**Density, minimum optical phonon frequency and maximum zone-centre phonon frequency without LO shift for a set of crystals of space group I-42d**

The following 14 crystals of space group I-42d were calculated with r2SCAN, using the unnamed plane-wave code. For each crystal the table shows the density, minimum optical phonon frequency and maximum zone-centre phonon frequency without LO shift.

| crystal | density (g/cm³) | min. optical phonon at Γ (cm⁻¹) | max. phonon at Γ, no LO shift (cm⁻¹) |
|---|---|---|---|
| NaPN2 | 3.2 | 149.69 | 1109.9 |
| ZnPbP2 | 5.8 | 63.10 | 333.2 |
| CdPbP2 | 5.9 | 50.07 | 308.7 |
| In2BiAs | 6.4 | 33.39 | 206.0 |
| MgHgSe2 | 5.7 | 27.99 | 287.8 |
| SiSnAs2 | 5.1 | 48.15 | 389.3 |
| GaAlP2 | 3.2 | 120.73 | 445.2 |
| CdGeAs2 | 5.5 | 46.66 | 261.9 |
| CuBSe2 | 5.7 | 78.00 | 578.6 |
| MgCdSe2 | 4.4 | 53.58 | 290.9 |
| MgGeN2 | 4.4 | 258.69 | 756.0 |
| SiPbP2 | 5.4 | 48.54 | 490.8 |
| BeSnAs2 | 5.2 | 83.79 | 516.7 |
| AlGaBi2 | 6.6 | 40.00 | 287.8 |

Crystals with a higher minimum optical phonon frequency mostly have a lower density, though this is a tendency and not a strict rule. CuBSe2 and SiSnAs2 go against this trend. CuBSe2 has the higher minimum optical phonon frequency of the two (78.00 cm⁻¹ against 48.15 cm⁻¹), yet its density (5.7 g/cm³) is higher than that of SiSnAs2 (5.1 g/cm³).